Crystals of space group Cmmm that contain oxygen: band gap and lattice parameter a

Below you'll find band gap and lattice parameter a of 15 crystals of space group Cmmm that contain oxygen, as calculated with LAK in VASP 6.6.1. The column for mean atomic mass doesn't depend on the calculations at all, only on the formula.

| crystal | band gap (eV) | mean atomic mass (u) | a (Å) |
|---|---|---|---|
| Mg3ZnO4 | 4.38 | 25.3 | 5.986 |
| SiGeO4 | 4.24 | 27.5 | 6.065 |
| ZrHfO4 | 4.14 | 55.6 | 6.884 |
| LuTaO4 | 3.25 | 70.0 | 6.893 |
| YTaO4 | 3.23 | 55.6 | 6.960 |
| Ti2SnPb3O9 | 2.88 | 65.3 | 5.682 |
| HfSiO4 | 2.66 | 45.1 | 6.315 |
| ZrTiO4 | 2.57 | 33.8 | 6.693 |
| ZrSiO4 | 2.03 | 30.6 | 6.366 |
| TiGeO4 | 1.80 | 30.7 | 6.432 |
| TiSiO4 | 1.61 | 23.3 | 6.244 |
| Bi4TeSO4 | 0.70 | 106.0 | 5.615 |
| IrRu3O8 | 0.00 | 52.0 | 6.414 |
| TaNb2VO8 | 0.00 | 45.5 | 6.756 |
| IrRuO4 | 0.00 | 59.5 | 6.413 |

No clear trend links mean atomic mass to band gap in this set. Each heavier member of the group gives a larger value of band gap: TiSiO4 1.61 eV, ZrSiO4 2.03 eV, HfSiO4 2.66 eV.